What follows is a table of 9 crystals that contain indium. The volume per atom and formation energy in it were calculated at the PBE level with VASP 6.6.1. The mean atomic mass isn't a calculated result. It follows directly from the chemical formula.

| crystal | structure | mean atomic mass (u) | volume per atom (Å³) | formation energy (eV/atom) |
|---|---|---|---|---|
| AlGaIn2N4 | I-42m | 48 | 13.46 | -0.358 |
| Al3Ga2InN6 | P1 | 35 | 11.80 | -0.822 |
| Al2InB3N6 | P3m1 | 24 | 9.08 | -0.520 |
| Mn6InGeC2 | P4/mmm | 54 | 11.54 | -0.082 |
| Sr2LiInSb2 | Pmn2_1 | 90 | 31.01 | -0.736 |
| Sc3GaInN5 | Cm | 39 | 11.53 | -1.037 |
| GaInAg2Se4 | Ama2 | 90 | 27.67 | -0.375 |
| Ga6InSb4As3 | R3m | 89 | 28.24 | -0.182 |
| NaInBr4 | R-3m | 76 | 30.49 | -0.963 |

In this set, Sr2LiInSb2 has the largest volume per atom, 31.01 Å³, and Al2InB3N6 the smallest, 9.08 Å³. As a rough rule, crystals with a higher mean atomic mass here also tend to have a larger volume per atom, though not in every case. Compare GaInAg2Se4 with NaInBr4. Although GaInAg2Se4 has the higher mean atomic mass, 90 u against 76 u, its volume per atom of 27.67 Å³ is smaller than that of NaInBr4, 30.49 Å³.